Calculated volume per atom and elastic constant C12 of crystals of space group Fm-3m that contain carbon

Each row holds one of 7 crystals of space group Fm-3m that contain carbon, together with its volume per atom and elastic constant C12. The values come from PET-OMat-S calculations run in UPET 0.3.1.

```
crystal	volume per atom (Å³)	C12 (GPa)
Ni6Cu2C	10.502	162.20
NbW7C8	10.604	202.98
Ta8Si7C	16.500	94.21
In2Ni6C	12.115	149.74
Y2Sc6CN	20.604	58.29
Zr2Ga6C	16.619	91.60
Lu2Sc6CN	20.345	63.14
```

At the top end of the volume per atom range stands Y2Sc6CN with 20.604 Å³. The bottom end is Ni6Cu2C with 10.502 Å³. Crystals with a larger volume per atom mostly have a lower elastic constant C12, though not every pair follows this. One exception is NbW7C8: its volume per atom is larger than that of Ni6Cu2C (10.604 Å³ against 10.502 Å³), yet its elastic constant C12 is higher, at 202.98 GPa against 162.20 GPa.